Listed in the table are the density and volume per atom of 15 crystals that contain oxygen, computed with LDA using the VASP code. The mean atomic mass was not obtained from the calculations but simply worked out from each formula.

| crystal | structure | density (g/cm³) | mean atomic mass (u) | volume per atom (Å³) |
|---|---|---|---|---|
| CO2 | Pnnm | 3.1 | 14.7 | 7.94 |
| CuO | rock salt | 7.5 | 39.8 | 8.78 |
| CrO2 | rutile | 5.1 | 28.0 | 9.04 |
| ScHO2 | P6_3/mmc | 3.3 | 19.5 | 9.71 |
| ZnGa2O4 | spinel | 6.3 | 38.4 | 10.08 |
| TiO2 | P4_2/mnm | 4.4 | 26.6 | 10.09 |
| CuO | wurtzite | 6.2 | 39.8 | 10.57 |
| SnO2 | Pbcn | 7.2 | 50.2 | 11.66 |
| ZnO | P4_2/mnm | 5.7 | 40.7 | 11.92 |
| BaTiO3 | cubic perovskite | 6.3 | 46.6 | 12.32 |
| BaTiO3 | Amm2 | 6.2 | 46.6 | 12.41 |
| AgPdO2 | Pmmm | 7.9 | 61.6 | 12.92 |
| SiO2 | I4_122 | 2.3 | 20.0 | 14.50 |
| EuO | rock salt | 9.5 | 84.0 | 14.74 |
| CrBrO | Pmmn | 5.4 | 49.3 | 15.07 |

The volume per atom is largest for CrBrO (15.07 Å³) and smallest for CO2 (7.94 Å³). Crystals with a higher mean atomic mass tend to have a larger volume per atom as well, although the trend is not strict. One exception is worth pointing out: SnO2 has a higher mean atomic mass than SiO2 (50.2 u against 20.0 u), but its volume per atom is smaller, 11.66 Å³ compared with 14.50 Å³.

As a rule, LDA gives slightly smaller volumes than measurement does, and therefore slightly higher densities.